### Young's modulus and Poisson's ratio of crystals of space group P2_1/m

Below are 9 crystals of space group P2_1/m. The columns give their Young's modulus and Poisson's ratio. These values come from PET-OMAD-S calculations in UPET.

\begin{tabular}{lrr}
\hline
crystal & Young's modulus (GPa) & Poisson's ratio \\
\hline
Zr2SiGe & 199 & 0.247 \\
ScGaInN3 & 259 & 0.280 \\
Cu2AgSn & 82 & 0.369 \\
WMoO6 & 204 & 0.261 \\
Al2AsP & 86 & 0.285 \\
In6Se7 & 44 & 0.304 \\
Nb4CN & 175 & 0.357 \\
HfTa2C3 & 419 & 0.252 \\
Si2SnN4 & 168 & 0.350 \\
\hline
\end{tabular}

Cu2AgSn has the highest Poisson's ratio in the table, at 0.369. Zr2SiGe has the lowest, at 0.247. Crystals with a higher Young's modulus mostly have a lower Poisson's ratio. This is a tendency, not a strict rule. Compare ScGaInN3 with Zr2SiGe. The Young's modulus is higher for ScGaInN3, at 259 GPa against 199 GPa. The Poisson's ratio of ScGaInN3, 0.280, is nevertheless higher than that of Zr2SiGe, 0.247. The 3 crystals that contain nitrogen have a mean Poisson's ratio of 0.329. The remaining crystals average 0.286.